The calculations used PW91 as implemented in SIESTA. They were carried out for 8 crystals that contain barium. The table gives the resulting densities of states near the Fermi level. Structures were not relaxed in this step. They had been relaxed beforehand with PBEsol. Unlike the other columns, the mean atomic mass is fixed by the formula.

\begin{tabular}{lrrr}
\hline
crystal & structure & mean atomic mass (u) & DOS within 0.2 eV of the Fermi level (states/eV per atom) \\
\hline
BaTi2PbS6 & P4/mmm & 63.26 & 0.29 \\
BaSrRuO4 & I4mm & 55.72 & 0.53 \\
BaFeO3 & cubic perovskite & 48.23 & 0.22 \\
BaCo2As2 & I4/mmm & 81.01 & 0.91 \\
BaCoPtAs2 & I-4m2 & 108.24 & 0.68 \\
BaCoPdAs2 & I-4m2 & 90.51 & 0.74 \\
BaRh2AsP & I4mm & 89.81 & 0.63 \\
BaFeCoAs2 & I-4m2 & 80.39 & 0.55 \\
\hline
\end{tabular}

Crystals with a higher density of states near the Fermi level mostly have a higher mean atomic mass as well. BaCo2As2 and BaCoPtAs2 go against this tendency. BaCo2As2 has the higher density of states near the Fermi level, 0.91 states/eV per atom against 0.68 states/eV per atom. Yet its mean atomic mass is lower, 81.01 u against 108.24 u.